The following 10 crystals of three elements are shown with minimum direct gaps. The calculations used r2SCAN+rVV10 and were run in the unnamed code. Before these calculations, all crystal structures had been relaxed with PBE. The mean atomic mass was not calculated with the other values. It is taken from the formula.

```
crystal   structure  minimum direct gap (eV)  mean atomic mass (u)
HgZnTe2         R3m                    0.230                   130
Ru4SiGe3         R3                    0.295                    81
Al3BSb4       P-43m                    0.711                    72
FeHO2          Pnma                    1.448                    22
SiSn3O8        Pmmm                    1.483                    43
Be3HgO4        Amm2                    1.517                    36
MgCdTe2         R3m                    1.714                    98
MgZnO2         P3m1                    2.162                    30
Be3CdO4        Amm2                    2.671                    25
MgBe3O4        Amm2                    5.903                    14
```

The mean atomic mass and the minimum direct gap tend to run opposite. A higher mean atomic mass usually comes with a smaller minimum direct gap. Compare MgCdTe2 and FeHO2. The mean atomic mass is higher for MgCdTe2 (98 u) than for FeHO2 (22 u). The minimum direct gap is larger for MgCdTe2 (1.714 eV) than for FeHO2 (1.448 eV). MgBe3O4 has the largest minimum direct gap in the table, 5.903 eV. HgZnTe2 has the smallest minimum direct gap, 0.230 eV.